The table below gives the Grüneisen parameter and Debye temperature of 10 crystals that contain potassium. I calculated all values with PET-OMAD-S in UPET 0.3.1.

```
crystal           Grüneisen parameter at 300 K  elastic Debye temperature (K)
KScO2 (R-3m)                             1.552                         586.31
KRh2P2 (I4/mmm)                          1.180                         324.99
KTlO2 (R-3m)                             1.705                         284.00
K4Mg4Sb3P (I4mm)                         1.199                         235.86
K4BrCl3 (Pm-3m)                          1.664                         212.79
KLiTe (P6_3/mmc)                         1.478                         212.31
K8Se3S (Pm-3m)                           1.513                         196.00
KBr (rock salt)                          1.641                         169.06
K4ZnAs2 (R-3m)                           1.197                         161.75
Rb3KBr4 (Pm-3m)                          1.745                         144.87
```

In this table, the Debye temperature and the Grüneisen parameter show no clear relation to each other.